In the table that follows, 13 films that contain tin are listed together with their ionisation energy, band gap and electron affinity. These values were not measured but calculated, with HSE06@PBE in GPAW 26.7.0. The calculations started from structures that had already been relaxed with PBEsol.

```json
[
  {"crystal": "SnSeS(110)", "crystal structure": "Imma", "film": "10.6 Å", "ionisation energy (eV)": 6.36, "band gap (eV)": 1.3, "electron affinity (eV)": 5.048},
  {"crystal": "SrMoSnO6(11-20)", "crystal structure": "P312", "film": "5.3 Å", "ionisation energy (eV)": 8.34, "band gap (eV)": 3.5, "electron affinity (eV)": 4.866},
  {"crystal": "SrSnS2(110)", "crystal structure": "–", "film": "8 Å, Sn at the surface", "ionisation energy (eV)": 5.65, "band gap (eV)": 1.8, "electron affinity (eV)": 3.891},
  {"crystal": "Cs2SnCl6(110)", "crystal structure": "Fm-3m", "film": "7.3 Å", "ionisation energy (eV)": 8.22, "band gap (eV)": 4.3, "electron affinity (eV)": 3.898},
  {"crystal": "Sn2S3(010)", "crystal structure": "Pnma", "film": "3.8 Å", "ionisation energy (eV)": 6.41, "band gap (eV)": 3.1, "electron affinity (eV)": 3.341},
  {"crystal": "SiSn(110)", "crystal structure": "zinc blende", "film": "10.6 Å, H-capped", "ionisation energy (eV)": 4.80, "band gap (eV)": 1.6, "electron affinity (eV)": 3.191},
  {"crystal": "Mg3ZnSnO5(100)", "crystal structure": "–", "film": "9 Å, Sn at the surface", "ionisation energy (eV)": 6.59, "band gap (eV)": 2.3, "electron affinity (eV)": 4.305},
  {"crystal": "SnPbTeSe(11-20)", "crystal structure": "R3m", "film": "8.8 Å", "ionisation energy (eV)": 4.80, "band gap (eV)": 1.2, "electron affinity (eV)": 3.633},
  {"crystal": "GeSnO4(010)", "crystal structure": "P2_1/c", "film": "9.8 Å", "ionisation energy (eV)": 9.00, "band gap (eV)": 2.8, "electron affinity (eV)": 6.216},
  {"crystal": "Cs2SnI4Br2(110)", "crystal structure": "Imm2", "film": "19.8 Å", "ionisation energy (eV)": 6.26, "band gap (eV)": 1.2, "electron affinity (eV)": 5.054},
  {"crystal": "ZnSnP2(110)", "crystal structure": "I-42d", "film": "4.0 Å", "ionisation energy (eV)": 5.83, "band gap (eV)": 1.8, "electron affinity (eV)": 3.989},
  {"crystal": "GeSnS2(010)", "crystal structure": "Cm", "film": "7.8 Å", "ionisation energy (eV)": 5.00, "band gap (eV)": 1.4, "electron affinity (eV)": 3.639},
  {"crystal": "Sn2PbO3(010)", "crystal structure": "P2_1/m", "film": "7.9 Å", "ionisation energy (eV)": 4.84, "band gap (eV)": 1.5, "electron affinity (eV)": 3.294}
]
```

The values of the electron affinity spanned the range between SiSn(110), with 3.191 eV, and GeSnO4(010), with 6.216 eV. In most cases, a crystal with a larger electron affinity than another also had a higher ionisation energy. This did not hold for Cs2SnI4Br2(110) and Cs2SnCl6(110). The electron affinity of Cs2SnI4Br2(110) was larger (5.054 eV against 3.898 eV), while its ionisation energy was lower (6.26 eV against 8.22 eV). The crystals SrSnS2(110) and Cs2SnCl6(110) had nearly the same electron affinity, 3.891 eV and 3.898 eV, but clearly different values of the ionisation energy: 5.65 eV and 8.22 eV.